## Calculated density, volume per atom and band gap of crystals of space group P3m1 that contain sulfur

The table below collects the calculated density, volume per atom and band gap of 10 crystals of space group P3m1 that contain sulfur, obtained with TPSS in VASP 6.6.1. Mean atomic masses are taken from the formula rather than from the calculations.

\begin{tabular}{lrrrr}
\hline
crystal & density (g/cm³) & mean atomic mass (u) & volume per atom (Å³) & band gap (eV) \\
\hline
Hg3TeSeS & 7.404 & 140.07 & 31.41 & 0.0 \\
Hg2SeS & 7.348 & 128.05 & 28.94 & 0.0 \\
Cd2HgSeS2 & 5.693 & 94.75 & 27.64 & 0.2 \\
Cd2SeS & 4.992 & 83.96 & 27.93 & 0.9 \\
Zn2HgSeS2 & 5.692 & 79.07 & 23.07 & 0.1 \\
Mg3HgSe2S2 & 3.981 & 61.95 & 25.84 & 1.3 \\
Zn2SeS & 4.658 & 60.45 & 21.55 & 1.7 \\
AgGaS2 & 5.255 & 60.43 & 19.10 & 0.9 \\
AlAgS2 & 4.475 & 49.74 & 18.46 & 1.9 \\
Mg2SeS & 2.672 & 39.91 & 24.81 & 3.0 \\
\hline
\end{tabular}

In the series Zn2SeS 1.7 eV, Cd2SeS 0.9 eV, Hg2SeS 0.0 eV, the band gap decreases steadily from one member to the next. Crystals with a larger band gap mostly have a lower density. An exception appears with Cd2HgSeS2 and Zn2HgSeS2. Although Cd2HgSeS2 has the larger band gap (0.2 eV against 0.1 eV), its density of 5.693 g/cm³ is higher than the 5.692 g/cm³ of Zn2HgSeS2. Averaged over the 5 crystals that contain mercury, the band gap comes to 0.3 eV, while the others average 1.7 eV.